# Summary of defect formation energy and density of states near the Fermi level for point defects in crystals that contain lithium

The following table summarises defect formation energy and density of states near the Fermi level for 12 point defects in crystals that contain lithium. The values were computed in GPAW 26.7.0 at the PBEsol level.

```
crystal,crystal structure,defect,defect formation energy (eV),DOS within 0.4 eV of the Fermi level (states/eV per atom)
Li2AlAg,F-43m,"Ag-on-Al antisite, cell of 32 atoms",0.352,0.323
Li6ZnAg,R-3m,"Li interstitial, cell of 33 atoms",0.902,0.399
Li4RhH4,I4/m,"H vacancy, cell of 35 atoms",0.951,0.141
Li15Si4,I-43d,"Si vacancy, cell of 37 atoms",-0.094,0.196
LiAlNi4Se8,F-43m,"Se-on-Ni antisite, cell of 28 atoms",1.559,0.600
Li3GaIn,R3m,"Li-on-In antisite, cell of 35 atoms",0.653,0.221
Li4InAg2Bi,R3m,"Bi-on-Li antisite (site 4 of 4), cell of 32 atoms",1.220,0.242
Li7Sn2,Cmmm,"Li-on-Sn antisite (next to 13 Li and 1 Sn), cell of 36 atoms",2.073,0.219
Li2CdGe2Sn,R3m,"Cd vacancy, cell of 23 atoms",1.585,0.235
LiPd2Sn,Heusler,"Pd vacancy, cell of 31 atoms",0.938,0.379
Li2ZnPd4Sn,R-3m,"Sn-on-Zn antisite, cell of 32 atoms",-0.438,0.390
LiHg,CsCl type,"Hg vacancy, cell of 31 atoms",1.018,0.312
```

Of the crystals listed, the Se-on-Ni antisite in LiAlNi4Se8 has the highest density of states near the Fermi level, at 0.600 states/eV per atom, and the H vacancy in Li4RhH4 the lowest, at 0.141 states/eV per atom. No clear relation between the defect formation energy and the density of states near the Fermi level is found in this table. Nearly equal values of the defect formation energy are found for the H vacancy in Li4RhH4 and the Pd vacancy in LiPd2Sn (0.951 eV, 0.938 eV), but the density of states near the Fermi level is clearly different (0.141 states/eV per atom against 0.379 states/eV per atom).